## Table of Poisson's ratio, maximum zone-centre phonon frequency without LO shift and transverse speed of sound for crystals of space group Immm

We calculated the Poisson's ratio, maximum zone-centre phonon frequency without LO shift and transverse speed of sound of 12 crystals of space group Immm with SevenNet-0, using SevenNet. The results are listed below.

| crystal | Poisson's ratio | max. phonon at Γ, no LO shift (cm⁻¹) | transverse speed of sound (km/s) |
|---|---|---|---|
| Sr2MnO3 | 0.264 | 436.43 | 2.95 |
| Sc4GaN5 | 0.268 | 666.97 | 4.88 |
| Sc4AlN5 | 0.274 | 690.81 | 5.17 |
| Sc4InN5 | 0.280 | 591.36 | 4.35 |
| Hf2Nb2SiN5 | 0.283 | 573.72 | 3.02 |
| Gd2TiN3 | 0.284 | 474.71 | 3.11 |
| ZrHf3O8 | 0.297 | 733.62 | 3.33 |
| Ta2NbC3 | 0.313 | 533.19 | 3.31 |
| Ta2CrC3 | 0.325 | 570.17 | 3.16 |
| Ti4CrN5 | 0.327 | 512.86 | 4.47 |
| VW3Si8 | 0.356 | 366.51 | 2.83 |
| Mn5CoSi6 | 0.363 | 507.07 | 3.48 |

The maximum zone-centre phonon frequency without LO shift ranges from 366.51 cm⁻¹ for VW3Si8 to 733.62 cm⁻¹ for ZrHf3O8. The maximum zone-centre phonon frequency without LO shift and the transverse speed of sound tend to rise together: a higher maximum zone-centre phonon frequency without LO shift usually comes with a higher transverse speed of sound. The tendency does not hold for Hf2Nb2SiN5 and Mn5CoSi6. Although Hf2Nb2SiN5 has a higher maximum zone-centre phonon frequency without LO shift (573.72 cm⁻¹ against 507.07 cm⁻¹), its transverse speed of sound of 3.02 km/s is lower than the 3.48 km/s of Mn5CoSi6. The 3 crystals that contain scandium have a mean maximum zone-centre phonon frequency without LO shift of 649.71 cm⁻¹, the others a mean of 523.14 cm⁻¹.